The following 11 crystals of space group Pm-3m were calculated with PBEsol in VASP, and the table reports their volume per atom and Poisson's ratio.

```
crystal	volume per atom (Å³)	Poisson's ratio
LaPb3Te4	33.8	0.39
CsRb3I4	50.7	0.30
CsRb3F4	23.3	0.30
CsRb3Br4	42.0	0.29
CsRb3Cl4	36.8	0.29
La3AlC	27.0	0.26
La3InC	27.6	0.25
Sr4TeO3	23.2	0.22
Sc4SN3	12.7	0.20
Sc3BBi	19.9	0.19
Ca3SnO	21.8	0.17
```

In general, the volume per atom rises with the Poisson's ratio, though not in every case. The trend does not hold for LaPb3Te4 and CsRb3Br4. Although the Poisson's ratio of LaPb3Te4 is higher (0.39 compared with 0.29), its volume per atom of 33.8 Å³ is smaller than the 42.0 Å³ of CsRb3Br4. Averaged over the 3 crystals that contain lanthanum, the Poisson's ratio is 0.30. The remaining crystals average 0.24. The highest Poisson's ratio in the table belongs to LaPb3Te4 (0.39), and the lowest to Ca3SnO (0.17).